For 8 crystals of space group Pm that contain selenium, the effective hole mass and band gap were calculated with LDA in VASP and are given in the table. All calculations use structures relaxed earlier with PBE+D3(BJ). Mean atomic mass comes from the formula alone, not from the calculations.

```
crystal      hole mass (mₑ)  band gap (eV)  mean atomic mass (u)
ScSb3Te4Se2            0.13           0.40                107.86
Mo4Te3Se5              1.34           0.55                 96.79
W3MoTe3Se4S            1.13           0.60                114.85
Sn4Se3S5               0.76           0.65                 72.67
MoTeSe                 1.31           0.68                100.84
WMoSe2S2               0.76           0.72                 83.64
W2Mo2TeSe7             0.93           0.72                103.33
Sb4Se3SI4              1.01           1.19                105.30
```

Of all entries, Sb4Se3SI4 has the largest band gap, at 1.19 eV, and ScSb3Te4Se2 the smallest, at 0.40 eV. In this table, mean atomic mass and band gap show no clear relation. The mean band gap is 0.59 eV among the 5 crystals that contain tellurium and 0.85 eV among the rest.

Calculations with LDA usually give band gaps smaller than those measured.